Each row gives one of 15 films that contain boron, with the surface energy, ionisation energy, electron affinity and band gap calculated with PBEsol in VASP.

```
crystal         crystal structure    film  surface energy (J/m²)  ionisation energy (eV)  electron affinity (eV)  band gap (eV)
BSbO4(100)                    I-4   4.8 Å                   1.06                    6.34                   2.981          3.355
CsBSe3(001)                P2_1/c  11.8 Å                   0.30                    4.63                   3.090          1.540
AlB3N4(11-20)                P3m1   6.7 Å                   1.13                    5.41                   3.143          2.270
LiGeBO4(100)                  I-4   6.8 Å                   1.27                    5.83                   3.328          2.497
Ga2BSb2As(100)               Imm2   4.0 Å                   0.45                    4.82                   3.967          0.848
InBAsP(100)                Pmn2_1   3.7 Å                   0.59                    5.46                   4.140          1.324
AlBP2(11-20)                 P3m1  10.5 Å                   0.59                    4.81                   4.158          0.649
GaBP2(11-20)                  R3m   3.5 Å                   0.61                    5.70                   4.183          1.513
BN(110)               zinc blende  19.1 Å                   3.17                    6.73                   4.289          2.440
InBSb2(11-20)                P3m1   4.0 Å                   0.27                    4.95                   4.307          0.638
Al2B2PN3(010)                  Cm   4.0 Å                   1.27                    5.04                   4.470          0.569
InBAsN(11-20)                 R3m   6.9 Å                   0.89                    4.75                   4.473          0.278
ScBS3(100)                  I-4m2   3.4 Å                   0.50                    5.68                   4.518          1.167
AlB2PN2(100)                 Imm2   5.1 Å                   1.46                    5.25                   4.597          0.656
ScBSe3(100)                 I-4m2   3.6 Å                   0.46                    5.13                   4.685          0.443
```

Where the electron affinity is larger, the band gap is usually smaller. Compared with Ga2BSb2As(100), BN(110) has the larger electron affinity (4.289 eV against 3.967 eV) and still the larger band gap (2.440 eV against 0.848 eV). The electron affinity hardly separates BN(110) from InBSb2(11-20) (4.289 eV against 4.307 eV), while the band gap does (2.440 eV against 0.638 eV). Of the crystals listed, ScBSe3(100) has the largest electron affinity, at 4.685 eV, and BSbO4(100) the smallest, at 2.981 eV.